**Films with (11-20) faces: surface energy, minimum direct gap and ionisation energy**

Here are 19 films with (11-20) faces. For each I give the surface energy, minimum direct gap and ionisation energy as I calculated them at the PBEsol level with Quantum ESPRESSO.

| crystal | crystal structure | film | surface energy (J/m²) | minimum direct gap (eV) | ionisation energy (eV) |
|---|---|---|---|---|---|
| Pb2SeS(11-20) | P3m1 | 5.0 Å | 0.192 | 1.8 | 4.518 |
| NaBiS2(11-20) | R-3m | 6.0 Å | 0.702 | 0.5 | 4.527 |
| VAlC2(11-20) | P6_3mc | 6.6 Å | 2.166 | 0.6 | 4.622 |
| Mg5TeS4(11-20) | R-3m | 7.5 Å | 0.738 | 1.1 | 4.673 |
| In3Sb2P(11-20) | P3m1 | 8.9 Å | 0.423 | 0.9 | 4.775 |
| GeSe(11-20) | R3m | 15.7 Å | 0.375 | 0.6 | 4.793 |
| GeS(11-20) | R3m | 7.5 Å | 0.284 | 1.0 | 4.888 |
| ZnSiN2(11-20) | P3m1 | 9.1 Å | 1.139 | 1.1 | 5.185 |
| MgHgTeSe(11-20) | R3m | 6.7 Å | 0.299 | 1.4 | 5.380 |
| AlIn4AsP4(11-20) | R3m | 4.1 Å | 0.555 | 2.0 | 5.460 |
| AlAs(11-20) | wurtzite | 10.0 Å | 0.729 | 1.7 | 5.469 |
| NaAlO2(11-20) | R-3m | 5.7 Å | 1.415 | 3.7 | 5.655 |
| MgCdTe2(11-20) | P3m1 | 9.1 Å | 0.281 | 2.0 | 5.658 |
| ScZnAlO4(11-20) | R3m | 8.0 Å | 1.233 | 3.2 | 5.899 |
| MgAlInO4(11-20) | R3m | 6.6 Å | 1.269 | 2.0 | 5.914 |
| ZnCdSeS(11-20) | P3m1 | 6.0 Å | 0.307 | 2.1 | 5.930 |
| GaN(11-20) | wurtzite | 14.3 Å | 1.871 | 1.8 | 5.941 |
| MgZn3Se2S2(11-20) | P3m1 | 3.9 Å | 0.348 | 3.0 | 6.274 |
| BaCaF4(11-20) | R-3m | 8.3 Å | 0.363 | 5.6 | 6.506 |

The minimum direct gap ranges from 0.5 eV for NaBiS2(11-20) up to 5.6 eV for BaCaF4(11-20). I see a general trend: a higher ionisation energy usually comes with a larger minimum direct gap. Compare GeS(11-20) with Pb2SeS(11-20). The ionisation energy of GeS(11-20) is 4.888 eV, that of Pb2SeS(11-20) 4.518 eV, but the minimum direct gap of GeS(11-20), 1.0 eV, is smaller than that of Pb2SeS(11-20), 1.8 eV.